## Crystals of space group P-6m2 that contain nitrogen: density, bulk modulus and elastic constant C11

Using the unnamed code and PBEsol, we calculated the density, bulk modulus and elastic constant C11 of 12 crystals of space group P-6m2 that contain nitrogen, and the table that follows lists them for each crystal.

| crystal | density (g/cm³) | bulk modulus (GPa) | C11 (GPa) |
|---|---|---|---|
| W3MoN4 | 14.6 | 395 | 671 |
| TaMo3N4 | 10.9 | 374 | 644 |
| NbMo3N4 | 9.1 | 369 | 630 |
| Ta4NbN5 | 13.8 | 359 | 664 |
| Ta2NbN3 | 12.9 | 355 | 652 |
| Ta3Nb2N5 | 12.5 | 353 | 646 |
| Ta3V2N5 | 12.1 | 353 | 655 |
| TaNb3N4 | 10.3 | 347 | 632 |
| Zr2Mo3N5 | 8.4 | 313 | 549 |
| HfTi2NbN4 | 8.7 | 296 | 557 |
| Zr3HfN4 | 9.0 | 268 | 516 |
| Zr4AlSiN2 | 6.0 | 162 | 270 |

The elastic constant C11 ranges from 270 GPa for Zr4AlSiN2 up to 671 GPa for W3MoN4. On the whole, the elastic constant C11 rises along with the density: where the density is higher, the elastic constant C11 is usually higher too. Not every pair follows the trend. Compare Ta2NbN3 and Ta3V2N5: the density is 12.9 g/cm³ for Ta2NbN3 and 12.1 g/cm³ for Ta3V2N5, while the elastic constant C11 is 652 GPa and 655 GPa, so here the elastic constant C11 is lower for the crystal whose density is higher. Averaged over the 3 crystals that contain zirconium, the elastic constant C11 comes to 445 GPa, compared with 639 GPa for the rest of the table.